# Crystals of two elements: elastic constant C44, density and maximum atomic spin moment

With AM05 in VASP 6.6.1, the elastic constant C44, density and maximum atomic spin moment were calculated for 8 crystals of two elements. The table collects the results.

```
crystal   structure  C44 (GPa)  density (g/cm³)  max. spin moment of an atom (μB)
NiPt3    Cu3Au type      127.8            19.26                              0.70
CoPt3    Cu3Au type      135.8            19.21                              1.86
MnPt3    Cu3Au type      140.6            18.44                              3.66
FeCo      CsCl type      146.9             8.73                              2.67
Ni3Pt    Cu3Au type      147.0            13.29                              0.67
FeNi3    Cu3Au type      150.0             9.12                              2.82
MnNi3    Cu3Au type      151.3             8.95                              3.03
Co3Pt    Cu3Au type      171.5            13.25                              1.73
```

Sorting by density brings out a trend: the elastic constant C44 is mostly lower where the density is higher, even if not in every case. Against this tendency, Co3Pt has a higher density than FeCo (13.25 g/cm³ against 8.73 g/cm³) but a higher elastic constant C44 (171.5 GPa against 146.9 GPa). The highest elastic constant C44 in the table belongs to Co3Pt, at 171.5 GPa, and the lowest to NiPt3, at 127.8 GPa.